### Formation energy, band gap on the k-point mesh and lattice parameter a of crystals of space group P-42_1m

The table lists the formation energy, band gap on the k-point mesh and lattice parameter a of 6 crystals of space group P-42_1m, calculated with PBE+U in VASP. A gap below 0.1 eV counts as zero.

\begin{tabular}{lrrr}
\hline
crystal & formation energy (eV/atom) & gap on the k-point mesh (eV) & a (Å) \\
\hline
Ca2FeGe2O7 & -2.500 & 1.66 & 8.162 \\
Ca2MnGe2O7 & -2.585 & 2.27 & 8.180 \\
Sr2FeSi2O7 & -3.132 & 2.89 & 8.213 \\
Sr2FeGe2O7 & -2.542 & 1.83 & 8.373 \\
Eu2MnGe2O7 & -2.589 & 0.66 & 8.388 \\
Sr2FeSn2O7 & -2.290 & 0.43 & 8.637 \\
\hline
\end{tabular}

The highest formation energy belongs to Sr2FeSn2O7 and the lowest formation energy to Sr2FeSi2O7. As a tendency, a higher formation energy goes with a smaller band gap on the k-point mesh.

For Sr2FeGe2O7 and Eu2MnGe2O7 the order is different: Sr2FeGe2O7 has the higher formation energy (−2.542 eV/atom versus −2.589 eV/atom), while its band gap on the k-point mesh (1.83 eV) is larger than that of Eu2MnGe2O7 (0.66 eV). Ca2MnGe2O7 (−2.585 eV/atom) and Eu2MnGe2O7 (−2.589 eV/atom) differ little in formation energy. Their band gap on the k-point mesh, however, is 2.27 eV and 0.66 eV respectively. Moving one element down its group gives Sr2FeSi2O7 −3.132 eV/atom, Sr2FeGe2O7 −2.542 eV/atom, Sr2FeSn2O7 −2.290 eV/atom, and the formation energy increases at each step.